## Calculated volume per atom, effective electron mass, formation energy and density of crystals that contain indium

Using SIESTA 5.4.2 with PW91, we calculated the volume per atom, effective electron mass, formation energy and density of 10 crystals that contain indium. The results are tabulated here.

| crystal | structure | volume per atom (Å³) | electron mass (mₑ) | formation energy (eV/atom) | density (g/cm³) |
|---|---|---|---|---|---|
| InBN2 | P3m1 | 10.89 | 0.149 | −0.013 | 5.9 |
| Al2In3BN6 | P31m | 12.43 | 0.137 | −0.477 | 5.5 |
| AlInB2N4 | P3m1 | 9.55 | 0.483 | −0.540 | 4.8 |
| AlGaInN3 | P3m1 | 12.88 | 0.119 | −0.659 | 5.4 |
| Y2Al3In3N8 | R-3m | 11.88 | 0.379 | −0.803 | 6.2 |
| YAl2InN4 | Cmmm | 11.74 | 0.138 | −0.877 | 5.5 |
| Sr6AlInN6 | P-6 | 20.26 | 0.194 | −0.937 | 4.4 |
| Y2InN3 | P-3m1 | 14.25 | 0.415 | −1.308 | 6.5 |
| Mg2Ga3InO8 | R-3m | 11.62 | 0.256 | −2.166 | 5.1 |
| ScAlIn2O6 | R3 | 11.66 | 0.315 | −2.439 | 5.7 |

In this set, effective electron mass and density appear unrelated. We find the lowest density for Sr6AlInN6, 4.4 g/cm³, and the highest for Y2InN3, 6.5 g/cm³.